The table lists distance to the site's neighbours and substitution energy for 12 chlorine-doped crystals. All values were calculated at the PBEsol level with VASP 6.6.1.

\begin{tabular}{lrrrr}
\hline
crystal & crystal structure & defect & mean distance to neighbours (Å) & substitution energy (eV) \\
\hline
PbSe & rock salt & Cl-doped, cell of 32 atoms & 3.14 & -0.28 \\
PbS & rock salt & Cl-doped, cell of 32 atoms & 3.06 & -0.20 \\
MgCdS2 & R3m & Cl-doped, cell of 28 atoms & 2.70 & 0.97 \\
Zn3CdTeS3 & P3m1 & Cl-doped, cell of 32 atoms & 2.68 & 0.07 \\
Sc2Ge2S5 & – & Cl-doped, sheet, cell of 36 atoms & 2.60 & -0.09 \\
ZrHf2CN2 & P3m1 & Cl-doped, cell of 24 atoms & 2.48 & 2.21 \\
SnO2 & P4\_2/mnm & Cl-doped, cell of 24 atoms & 2.47 & 3.26 \\
Mg3ZnO4 & Pmm2 & Cl-doped, cell of 32 atoms & 2.38 & 4.57 \\
W3MoO12 & Amm2 & Cl-doped, cell of 32 atoms & 2.29 & 2.19 \\
WB2 & P6\_3/mmc & Cl-doped, cell of 48 atoms & 2.28 & 5.96 \\
KB6 & Pm-3m & Cl-doped, cell of 28 atoms & 2.24 & 0.85 \\
IrO2 & P4\_2/mnm & Cl-doped, cell of 24 atoms & 2.19 & 2.88 \\
\hline
\end{tabular}

On the whole, the substitution energy is lower in crystals whose distance to the site's neighbours is larger. An example against the trend: Cl-doped SnO2 has a distance to the site's neighbours of 2.47 Å, Cl-doped KB6 one of 2.24 Å. The substitution energy of Cl-doped SnO2 is 3.26 eV, which is higher than 0.85 eV for Cl-doped KB6. Another exception is Cl-doped MgCdS2 compared with Cl-doped Sc2Ge2S5. The larger distance to the site's neighbours belongs to Cl-doped MgCdS2, with 2.70 Å versus 2.60 Å for Cl-doped Sc2Ge2S5. The substitution energy of Cl-doped MgCdS2 is still higher, at 0.97 eV versus -0.09 eV for Cl-doped Sc2Ge2S5. The distance to the site's neighbours ranges from 2.19 Å for Cl-doped IrO2 to 3.14 Å for Cl-doped PbSe. Compare Cl-doped W3MoO12 and Cl-doped WB2. The distance to the site's neighbours is almost equal (2.29 Å and 2.28 Å). The substitution energy is clearly different (2.19 eV and 5.96 eV). The 4 crystals that contain sulfur have a mean distance to the site's neighbours of 2.76 Å. The others average 2.43 Å.

These are neutral defects. Atoms removed or added are exchanged with the pure elements.